Values of mean nearest-neighbour distance, effective electron mass and electronic permittivity for crystals that contain silicon

The following 9 crystals that contain silicon are shown with mean nearest-neighbour distance, effective electron mass and electronic permittivity. The calculations used r2SCAN and were run in the unnamed code. Whether every crystal here can be made is not shown by such calculations. Some exist only on paper.

| crystal | mean nearest-neighbour distance (Å) | electron mass (mₑ) | electronic relative permittivity |
|---|---|---|---|
| CaSiP2 (I-42d) | 2.4005 | 0.527 | 8.641 |
| ZnCu2SiSeS3 (Cm) | 2.2276 | 0.213 | 7.104 |
| Sr2SiGeO6 (Fm-3m) | 1.9907 | 0.266 | 3.909 |
| SiC (P3m1) | 1.8847 | 0.466 | 6.613 |
| Zn4SiSnO8 (F-43m) | 1.8763 | 0.270 | 4.087 |
| Mg2Zn2SiSnO8 (Imm2) | 1.8703 | 0.307 | 3.628 |
| Si5PbN8 (R-3m) | 1.8547 | 0.297 | 5.756 |
| Si3N4 (Fd-3m) | 1.8028 | 0.383 | 4.904 |
| HfSiO4 (P-6m2) | 1.6938 | 0.654 | 2.161 |

A higher electronic permittivity goes with a larger mean nearest-neighbour distance in most cases here. Compare Si5PbN8 and Sr2SiGeO6. The electronic permittivity is higher for Si5PbN8 (5.756) than for Sr2SiGeO6 (3.909). The mean nearest-neighbour distance is smaller for Si5PbN8 (1.8547 Å) than for Sr2SiGeO6 (1.9907 Å). Si3N4 and Mg2Zn2SiSnO8 break the tendency too. Si3N4 has the higher electronic permittivity, 4.904 against 3.628. Yet its mean nearest-neighbour distance is smaller: 1.8028 Å against 1.8703 Å. The electronic permittivity is highest for CaSiP2 (8.641) and lowest for HfSiO4 (2.161).